## Crystals that contain manganese and their computed bulk modulus, volume per atom and Debye temperature

I calculated the bulk modulus, volume per atom and Debye temperature of 12 crystals that contain manganese with PET-OMat-S, using UPET 0.3.1, and put the results in the table below.

| crystal | structure | bulk modulus (GPa) | volume per atom (Å³) | elastic Debye temperature (K) |
|---|---|---|---|---|
| MnCu2SnSe2S2 | P-42_1m | 59 | 22.3 | 249.3 |
| YHf3Mn3Ge6 | P6mm | 101 | 17.8 | 319.2 |
| Mn2Pd | P-3m1 | 77 | 14.6 | 364.3 |
| V2MnCoSb2 | R3m | 119 | 16.5 | 365.2 |
| Mn2FeGe | Ama2 | 127 | 12.1 | 424.1 |
| ScMn2S3 | Immm | 82 | 17.3 | 426.1 |
| MnCo2Ni4Ru | Pmm2 | 173 | 11.5 | 443.5 |
| MnFe7 | Cmmm | 141 | 11.3 | 463.9 |
| Mn6Ga2CN | P4/mmm | 157 | 10.9 | 476.9 |
| MnFeCoNi9 | Amm2 | 177 | 11.0 | 482.7 |
| Mn2MoSi | Heusler | 264 | 12.1 | 524.1 |
| NbMnB | P-62m | 257 | 11.2 | 692.6 |

Of all the entries, MnCu2SnSe2S2 comes out with the largest volume per atom (22.3 Å³), while the smallest volume per atom belongs to Mn6Ga2CN (10.9 Å³). In general, the Debye temperature goes down as the volume per atom goes up. Where the volume per atom is larger, the Debye temperature tends to be lower.

I'd point to Mn2MoSi and MnFe7 as one exception. The volume per atom is 12.1 Å³ for Mn2MoSi and 11.3 Å³ for MnFe7, while the Debye temperature is 524.1 K for Mn2MoSi and 463.9 K for MnFe7, so the Debye temperature of Mn2MoSi is higher despite its larger volume per atom. With a volume per atom of 11.3 Å³ for MnFe7 and 11.2 Å³ for NbMnB, the two are close, yet the Debye temperature comes out at 463.9 K and 692.6 K. The 3 crystals that contain iron have a mean volume per atom of 11.5 Å³, the others one of 14.9 Å³.

These results don't settle whether each crystal can be made, and some of them are purely hypothetical.